# Net spin moments per atom of crystals that contain iron

For 7 crystals that contain iron, the net spin moments per atom were calculated with AM05 using Quantum ESPRESSO 7.5, and the results are collected in the table. Before these calculations, the structures were relaxed with LDA. The mean atomic mass in the table was not a result of the calculations but followed from the formula of each crystal.

```
crystal      structure  net moment per atom (μB)  mean atomic mass (u)
LiFeF3          Cmc2_1                     0.000                  24.0
Fe2CO             R-3m                     0.965                  34.9
Cs2NaFeF6        Fm-3m                     0.500                  45.9
MnFeCo3Ni3        Pmmm                     1.073                  58.0
Fe2CoNi2Pd3       Pmmm                     1.258                  75.9
Fe2Ni2Pd3Ir       Pmmm                     1.160                  92.6
MnFeCo3Pt3        Pmmm                     1.151                 109.1
```

- Across the table, the mean atomic mass was generally higher for crystals whose net spin moment per atom was larger.
- The tendency did not hold for Fe2CoNi2Pd3 and MnFeCo3Pt3. Although the net spin moment per atom of Fe2CoNi2Pd3 was larger (1.258 μB, compared with 1.151 μB), its mean atomic mass came out lower (75.9 u, compared with 109.1 u).
- In this set, the net spin moment per atom was largest for Fe2CoNi2Pd3, with 1.258 μB, and smallest for LiFeF3, with 0.000 μB.
- Among the crystals in the table, 3 contain nickel. Their mean net spin moment per atom came to 1.164 μB, while the remaining crystals averaged 0.654 μB.